We computed the maximum shift of a host atom and outward shift of the neighbours of 9 point defects in crystals that contain germanium at the Tersoff level in LAMMPS, and the table gathers the values.

```json
[
  {"crystal": "Si3Ge7", "crystal structure": "Imm2", "defect": "Ge vacancy (site 4 of 4), cell of 29 atoms", "max. shift of a host atom (Å)": 0.22, "mean outward shift of neighbours (Å)": 0.1},
  {"crystal": "Si7Ge", "crystal structure": "Pm", "defect": "Ge-on-Si antisite (site 1 of 7), cell of 32 atoms", "max. shift of a host atom (Å)": 0.04, "mean outward shift of neighbours (Å)": 0.0},
  {"crystal": "Si7Ge3", "crystal structure": "Cm", "defect": "Ge vacancy (site 2 of 3), cell of 29 atoms", "max. shift of a host atom (Å)": 0.24, "mean outward shift of neighbours (Å)": 0.2},
  {"crystal": "Si3Ge", "crystal structure": "R3m", "defect": "Ge vacancy, +1.5% biaxial strain in the (0001) plane, cell of 27 atoms", "max. shift of a host atom (Å)": 0.24, "mean outward shift of neighbours (Å)": 0.2},
  {"crystal": "SiGe5", "crystal structure": "R3", "defect": "Ge vacancy (site 5 of 6), cell of 23 atoms", "max. shift of a host atom (Å)": 0.15, "mean outward shift of neighbours (Å)": 0.1},
  {"crystal": "SiGe7", "crystal structure": "P-4m2", "defect": "Ge vacancy (site 1 of 4), cell of 31 atoms", "max. shift of a host atom (Å)": 0.17, "mean outward shift of neighbours (Å)": 0.1},
  {"crystal": "Si2Ge", "crystal structure": "Cm", "defect": "Si-on-Ge antisite (site 3 of 3), cell of 36 atoms", "max. shift of a host atom (Å)": 0.03, "mean outward shift of neighbours (Å)": 0.0},
  {"crystal": "SiGe4", "crystal structure": "R-3m", "defect": "Si-on-Ge antisite (site 4 of 4), cell of 30 atoms", "max. shift of a host atom (Å)": 0.04, "mean outward shift of neighbours (Å)": 0.0},
  {"crystal": "Si7Ge9", "crystal structure": "Pm", "defect": "Ge vacancy (site 5 of 9), cell of 31 atoms", "max. shift of a host atom (Å)": 0.11, "mean outward shift of neighbours (Å)": 0.1}
]
```

Broadly, where the maximum shift of a host atom is larger, the outward shift of the neighbours is larger too.